# Band gap, mean nearest-neighbour distance and effective electron mass for a set of crystals of four elements

For 6 crystals of four elements, the table gives the band gap, mean nearest-neighbour distance and effective electron mass. The calculations used LDA as implemented in VASP. Mean atomic masses are taken from the formulas, not from the calculations.

```
crystal    structure  band gap (eV)  mean atomic mass (u)  mean nearest-neighbour distance (Å)  electron mass (mₑ)
BaSrTi2O6        R3m            1.9                  41.7                                2.079                 0.6
HfSiN2O           Cc            3.6                  50.1                                1.717                 0.5
AlInCu2O4       C2/m            1.1                  41.6                                1.867                 0.5
KTlTeCl6    P4_2/mmc            2.1                  64.9                                2.725                 0.4
Hf2SiSnO8       Immm            2.1                  52.6                                1.895                 0.4
Al2Ga2PN3      I-42m            0.7                  33.3                                1.981                 0.2
```

In general, a larger band gap goes with a higher mean atomic mass, with some exceptions. HfSiN2O and KTlTeCl6 go against this tendency. The band gap of HfSiN2O is larger (3.6 eV against 2.1 eV), yet its mean atomic mass is lower (50.1 u against 64.9 u). Of all entries, HfSiN2O has the largest band gap (3.6 eV). Al2Ga2PN3 has the smallest (0.7 eV).

The band gaps here come from LDA, which usually gives values smaller than measured ones. The calculations say nothing about whether each of these crystals can be made. Some are known only on paper.